**Calculated values of Young's modulus, elastic constant C13 and transverse speed of sound for crystals of three elements**

For 12 crystals of three elements I calculated the Young's modulus, elastic constant C13 and transverse speed of sound with PET-MAD-S 1.6, running the calculations in UPET. The results are in the table that follows. The mean atomic mass is not a result of the calculations. It follows from the formula.

| crystal | structure | mean atomic mass (u) | Young's modulus (GPa) | C13 (GPa) | transverse speed of sound (km/s) |
|---|---|---|---|---|---|
| V2PC | P4/mmm | 36.22 | 265.2 | 94.14 | 4.42 |
| AlInO3 | P6_3/mmc | 37.96 | 255.7 | 139.23 | 4.13 |
| TiAl2Ag | P-6m2 | 52.43 | 128.7 | 59.55 | 3.08 |
| MgSn2P2 | R-3m | 64.73 | 71.4 | 25.20 | 2.48 |
| Al5Sb3As2 | R3m | 65.00 | 78.9 | 29.82 | 2.78 |
| Ru3WN4 | P-3m1 | 67.88 | 173.8 | 87.16 | 2.41 |
| GaInAs2 | P-4m2 | 83.60 | 80.7 | 44.41 | 2.42 |
| WSiGe | I4mm | 94.85 | 358.5 | 95.10 | 3.70 |
| Ga2InSb3 | P3m1 | 103.26 | 63.2 | 23.81 | 2.12 |
| LuGaIn2 | P4/mmm | 118.58 | 86.6 | 42.37 | 1.94 |
| AgInTe2 | I-42d | 119.47 | 29.7 | 36.38 | 1.36 |
| NbPtMo2 | P4_2/mmc | 119.97 | 183.7 | 134.11 | 2.34 |

As a tendency, the Young's modulus and the elastic constant C13 rise together in this table. Compare V2PC with NbPtMo2. Although V2PC has the higher Young's modulus, 265.2 GPa against 183.7 GPa, its elastic constant C13 of 94.14 GPa is lower than that of NbPtMo2, 134.11 GPa. A further exception is MgSn2P2. Its Young's modulus is higher than that of AgInTe2 (71.4 GPa against 29.7 GPa), yet its elastic constant C13 is lower (25.20 GPa against 36.38 GPa).